## Calculated gap between filled and empty levels, distance to the site's neighbours and change in volume per atom of molybdenum-doped crystals

The table lists the gap between filled and empty levels, distance to the site's neighbours and change in volume per atom of 8 molybdenum-doped crystals. All values were calculated with r2SCAN+rVV10 in the unnamed plane-wave code.

| crystal | crystal structure | defect | gap between filled and empty levels (eV) | mean distance to neighbours (Å) | change in volume (%) |
|---|---|---|---|---|---|
| Si | Cmcm | Mo-doped, cell of 36 atoms | 0.439 | 2.44 | 1.1 |
| SiC | P6_3mc | Mo-doped, cell of 48 atoms | 0.472 | 2.03 | 1.6 |
| ZnO | wurtzite | Mo-doped, cell of 36 atoms | 0.000 | 1.97 | 2.4 |
| Cu2ZnSnS4 | I-4 | Mo-doped, cell of 40 atoms | 0.622 | 2.32 | -1.0 |
| WS2 | R3m | Mo-doped, cell of 48 atoms | 1.145 | 2.41 | 0.0 |
| GaCuSe2 | I-42d | Mo-doped, cell of 32 atoms | 0.000 | 2.43 | 2.0 |
| GeBi2Te4 | R-3m | Mo-doped, cell of 28 atoms | 0.620 | 2.87 | -1.5 |
| ZnS | zinc blende | Mo-doped, cell of 32 atoms | 0.822 | 2.34 | 0.5 |

In general, a larger gap between filled and empty levels goes with a smaller change in volume per atom, with some exceptions. An exception is Mo-doped WS2. Its gap between filled and empty levels is larger than that of Mo-doped GeBi2Te4 (1.145 eV against 0.620 eV), but its change in volume per atom is larger: 0.0 % against -1.5 %.